# The Poisson's ratio and volume per atom of elemental crystals

Here we compare 8 elemental crystals by their Poisson's ratio and volume per atom. The values are not measured but calculated, with PBE+D3(BJ) in GPAW.

| crystal | Poisson's ratio | volume per atom (Å³) |
|---|---|---|
| Au (fcc) | 0.42 | 17.5 |
| Cu (fcc) | 0.34 | 11.4 |
| As (Pm-3m) | 0.29 | 19.4 |
| As (Cmce) | 0.26 | 21.7 |
| Te (P3_221) | 0.23 | 31.7 |
| Se (P3_121) | 0.22 | 24.2 |
| Se (P3_221) | 0.22 | 24.2 |
| As (R-3m) | 0.19 | 21.0 |

No crystal in the table exceeds Te in volume per atom, which reaches 31.7 Å³ there, and none falls below Cu, at 11.4 Å³. By and large, the Poisson's ratio falls as the volume per atom rises in this table, so that a larger volume per atom usually means a lower Poisson's ratio. An exception is Te: its volume per atom is larger than that of As (R-3m) (31.7 Å³ against 21.0 Å³), yet its Poisson's ratio is higher (0.23 against 0.19).